### Calculated transverse speed of sound, volume per atom and net spin moment per atom of crystals of two elements

The table gives calculated values for 7 crystals of two elements. It shows the transverse speed of sound, volume per atom and net spin moment per atom. We used r2SCAN in VASP for all of them.

| crystal | structure | transverse speed of sound (km/s) | volume per atom (Å³) | net moment per atom (μB) |
|---|---|---|---|---|
| CoSi | CsCl type | 3.546 | 10.542 | 0.460 |
| Co3Au | Cu3Au type | 2.664 | 12.672 | 1.454 |
| NiO | R-3m | 3.842 | 9.017 | 0.000 |
| NiO | rock salt | 3.832 | 9.189 | 1.000 |
| NiPt | P4/mmm | 2.513 | 12.979 | 0.631 |
| MnIn2 | P4/mmm | 2.141 | 22.753 | 1.131 |
| MnPt | R-3m | 2.055 | 15.143 | 2.177 |

NiO (R-3m) has the highest transverse speed of sound in the table, at 3.842 km/s. MnPt has the lowest transverse speed of sound, at 2.055 km/s. The transverse speed of sound and the volume per atom tend to move in opposite directions. A crystal with a higher transverse speed of sound usually has a smaller volume per atom. Compare MnIn2 with MnPt. The transverse speed of sound is higher for MnIn2 (2.141 km/s) than for MnPt (2.055 km/s). But the volume per atom of MnIn2 (22.753 Å³) is larger than that of MnPt (15.143 Å³). We split the table into two groups. The 3 crystals that contain nickel have a mean transverse speed of sound of 3.396 km/s. The others average 2.602 km/s.